A computational survey of formation energy and minimum direct gap in crystals that contain indium

The table below summarises the formation energy and minimum direct gap of 11 crystals that contain indium. All values were obtained from r2SCAN calculations performed in VASP.

| crystal | formation energy (eV/atom) | minimum direct gap (eV) |
|---|---|---|
| Sc3InO6 (Cm) | -3.2977 | 4.297 |
| ZnAlInO4 (Imma) | -2.2929 | 2.775 |
| InBi2BrO4 (P4/mmm) | -1.4998 | 2.474 |
| YAl2InN4 (C2/m) | -1.0579 | 2.443 |
| Zn2AlInO5 (P6_3/mmc) | -2.1790 | 2.144 |
| Y3In4N7 (C2/m) | -0.8486 | 1.730 |
| AlIn2P3 (P3m1) | -0.4686 | 1.692 |
| Sc3AlInN5 (Imm2) | -1.5128 | 1.455 |
| In2HgTe4 (I-4) | -0.4069 | 0.948 |
| Al5InSb4As2 (P3m1) | -0.3275 | 0.704 |
| AlGaIn6Te8 (Amm2) | -0.3996 | 0.417 |

The minimum direct gap and the formation energy broadly move in opposite directions: where the former is larger, the latter is usually lower. InBi2BrO4 and Zn2AlInO5 run counter to this tendency. The minimum direct gap of InBi2BrO4 (2.474 eV) exceeds that of Zn2AlInO5 (2.144 eV), whereas the formation energy of InBi2BrO4 (-1.4998 eV/atom) is higher than that of Zn2AlInO5 (-2.1790 eV/atom). Of the crystals considered, Sc3InO6 has the largest minimum direct gap, at 4.297 eV, whereas AlGaIn6Te8 has the smallest, at 0.417 eV.